Below are the outward shift of the neighbours, maximum shift of a host atom and density of states near the Fermi level of 9 point defects in crystals that contain titanium, each calculated with PBEsol using VASP.

```
crystal     crystal structure                                                defect  mean outward shift of neighbours (Å)  max. shift of a host atom (Å)  DOS within 0.4 eV of the Fermi level (states/eV per atom)
TiIr2WO8                 Cmm2             O vacancy (site 4 of 4), cell of 23 atoms                                -0.067                          0.287                                                       0.12
TiTaAl6                  Cmmm                          Ta vacancy, cell of 31 atoms                                -0.013                          0.130                                                       0.34
Ba2TiMoO6              P4/mmm   O vacancy (next to 1 Mo and 1 Ti), cell of 29 atoms                                 0.060                          0.129                                                       0.29
TiSi2                    Cmcm            Si vacancy (8-fold site), cell of 29 atoms                                -0.032                          0.123                                                       0.33
ZrTiN2                   R-3m                          Ti vacancy, cell of 27 atoms                                 0.108                          0.116                                                       0.28
Ti2CN                   P-3m1    Ti vacancy (next to 3 C and 3 N), cell of 47 atoms                                 0.064                          0.102                                                       0.30
ZrTiPTe2                    –                   Ti vacancy, sheet, cell of 34 atoms                                -0.057                          0.085                                                       0.53
TiAl2                I4_1/amd                          Ti vacancy, cell of 23 atoms                                -0.020                          0.061                                                       0.47
Ti2Al12WMo             I4/mmm  Al vacancy (next to 8 Al and 4 Ti), cell of 31 atoms                                -0.017                          0.042                                                       0.40
```

I find the highest density of states near the Fermi level for the Ti vacancy in ZrTiPTe2 (0.53 states/eV per atom) and the lowest for the O vacancy in TiIr2WO8 (0.12 states/eV per atom). As a rule, the density of states near the Fermi level is lower where the maximum shift of a host atom is larger, with some exceptions. I note an exception in the Ta vacancy in TiTaAl6 and the Ti vacancy in ZrTiN2. The maximum shift of a host atom is 0.130 Å for the Ta vacancy in TiTaAl6 and 0.116 Å for the Ti vacancy in ZrTiN2, and the density of states near the Fermi level is 0.34 states/eV per atom and 0.28 states/eV per atom, so the density of states near the Fermi level of the Ta vacancy in TiTaAl6 is higher.